Films with (111) faces: work function and density of states near the Fermi level

The table below lists work function and density of states near the Fermi level for 9 films with (111) faces. All values were calculated with PBE in GPAW.

\begin{tabular}{lrrrr}
\hline
crystal & crystal structure & film & work function (eV) & DOS within 0.2 eV of the Fermi level (states/eV per atom) \\
\hline
Co3Ru2(111) & – & 10 Å, Ru at the surface & 5.20 & 1.40 \\
La3Ga(111) & Cu3Au type & 8.6 Å & 2.99 & 1.30 \\
Ta(111) & – & 10 Å, Ta at the surface & 3.84 & 1.25 \\
Mo(111) & bcc & 7.3 Å & 4.08 & 0.98 \\
VNi2Cu3(111) & – & 13 Å, V at the surface & 4.08 & 0.82 \\
Nb2Zn3Ir3(111) & – & 9 Å, Ir at the surface & 5.05 & 0.72 \\
Co2WSi3(111) & – & 12 Å, W at the surface & 4.25 & 0.50 \\
Ga2Au(111) & antifluorite & 10.7 Å & 4.17 & 0.47 \\
LiAl3(111) & Cu3Au type & 20.9 Å & 3.95 & 0.39 \\
\hline
\end{tabular}

The work function ranges from 2.99 eV for La3Ga(111) to 5.20 eV for Co3Ru2(111). Work function and density of states near the Fermi level don't seem to be related here in any clear way.